In the table, 8 crystals of the CsCl type are listed together with their density and lattice parameter a, obtained from MS-B86bl calculations performed in VASP 6.6.1. The mean atomic mass listed for each crystal is fixed by its formula rather than computed.

\begin{tabular}{lrrr}
\hline
crystal & mean atomic mass (u) & density (g/cm³) & a (Å) \\
\hline
MnCo & 57 & 8.3 & 2.839 \\
VCo & 55 & 7.6 & 2.890 \\
ZrCo & 75 & 7.6 & 3.203 \\
TiTa & 114 & 11.0 & 3.254 \\
CaSe & 60 & 4.0 & 3.679 \\
PbSe & 143 & 8.9 & 3.761 \\
SrSe & 83 & 4.9 & 3.847 \\
BaSe & 108 & 5.6 & 4.007 \\
\hline
\end{tabular}

The lattice parameters a range from 2.839 Å for MnCo to 4.007 Å for BaSe. The mean atomic masses roughly follow the lattice parameters a, with the higher mean atomic masses found mostly among the crystals of larger lattice parameter a. This does not hold for SrSe compared with TiTa. With a larger lattice parameter a, 3.847 Å versus 3.254 Å, SrSe nonetheless has a lower mean atomic mass, 83 u versus 114 u. For BaSe and PbSe, the tendency is not followed either. BaSe is found to have the larger lattice parameter a of the two (4.007 Å and 3.761 Å, respectively), whereas the mean atomic mass calculated for BaSe (108 u) is lower than that calculated for PbSe (143 u). In CaSe 3.679 Å, SrSe 3.847 Å, BaSe 4.007 Å, where one element is exchanged for successive members of the same group, the lattice parameter a grows from each compound to the next. The 4 crystals that contain selenium have a mean lattice parameter a of 3.824 Å, against 3.046 Å for the rest.